In the following table, 10 films that contain gallium are compared by their minimum direct gap, electron affinity and ionisation energy, as calculated with HSE06@PBE in GPAW. Before these calculations, all structures had been relaxed using PBEsol.

```
crystal             crystal structure                     film  minimum direct gap (eV)  electron affinity (eV)  ionisation energy (eV)
Ga2InN3(100)                   Cmc2_1                   14.9 Å                     2.29                    4.58                    6.86
AlGa2InO6(100)                      –  12 Å, In at the surface                     3.99                    3.78                    7.77
NaGaTe2(101)                   I4/mcm                   13.0 Å                     1.53                    3.93                    5.32
Ga3AsP2(100)                     Imm2                    5.8 Å                     1.49                    4.73                    5.66
Li2AlGaO4(010)                   C2/m                    7.1 Å                     4.34                    2.77                    7.11
AlGaAg2As2I2(100)                  C2                    9.2 Å                     1.48                    4.08                    5.25
AlGa2In2P5(010)                    Cm                    4.0 Å                     2.79                    3.40                    6.03
AlGaO3(11-20)                     R-3                    4.9 Å                     3.81                    4.32                    8.13
Al4Ga2Sb3P3(11-20)                  –    9 Å, P at the surface                     1.21                    4.13                    5.34
GaCl2(001)                       Pnna                    4.7 Å                     5.20                    2.38                    7.58
```

Among these crystals, AlGaO3(11-20) shows the highest ionisation energy (8.13 eV), while AlGaAg2As2I2(100) shows the lowest (5.25 eV). Crystals with a higher ionisation energy generally have a larger minimum direct gap as well. The tendency does not hold for AlGaO3(11-20) and Li2AlGaO4(010): AlGaO3(11-20) has the higher ionisation energy of the two, 8.13 eV against 7.11 eV, but its minimum direct gap, 3.81 eV, is smaller than that of Li2AlGaO4(010), 4.34 eV. A mean ionisation energy of 7.67 eV is found for the 3 crystals that contain oxygen, against 6.01 eV for all others in the table.